Crystals of space group P4/nmm that contain selenium: volume per atom, lattice parameter c and band gap

I calculated the volume per atom, lattice parameter c and band gap for 9 crystals of space group P4/nmm that contain selenium with PBEsol, using CP2K, and put the results in the table below.

| crystal | volume per atom (Å³) | c (Å) | band gap (eV) |
|---|---|---|---|
| KLiSe | 23.955 | 7.2031 | 2.496 |
| CsLiSe | 28.905 | 7.9530 | 2.334 |
| RbLiSe | 26.298 | 7.5004 | 2.234 |
| LaCuSeO | 17.796 | 8.6934 | 1.530 |
| SrAgSeF | 19.646 | 9.1129 | 0.980 |
| HfGeSe | 18.682 | 8.1547 | 0.000 |
| HfSiSe | 17.758 | 8.2016 | 0.000 |
| ZrSiSe | 18.248 | 8.3409 | 0.000 |
| SiSnSe | 22.372 | 10.2065 | 0.000 |

Broadly, the crystals with a larger volume per atom are the ones with a larger band gap, though there are exceptions. One exception is SiSnSe compared with LaCuSeO: the volume per atom of SiSnSe is larger (22.372 Å³ against 17.796 Å³), but its band gap is smaller, at 0.000 eV against 1.530 eV. Compare LaCuSeO (volume per atom 17.796 Å³, band gap 1.530 eV) with HfSiSe (volume per atom 17.758 Å³, band gap 0.000 eV): close in the first, clearly apart in the second. Down one group of the periodic table, KLiSe 2.496 eV, RbLiSe 2.234 eV, CsLiSe 2.334 eV, the band gap neither rises nor falls consistently. The mean band gap is 2.355 eV among the 3 crystals that contain lithium and 0.418 eV among the remaining ones. Band gaps calculated with PBEsol are usually smaller than measured ones.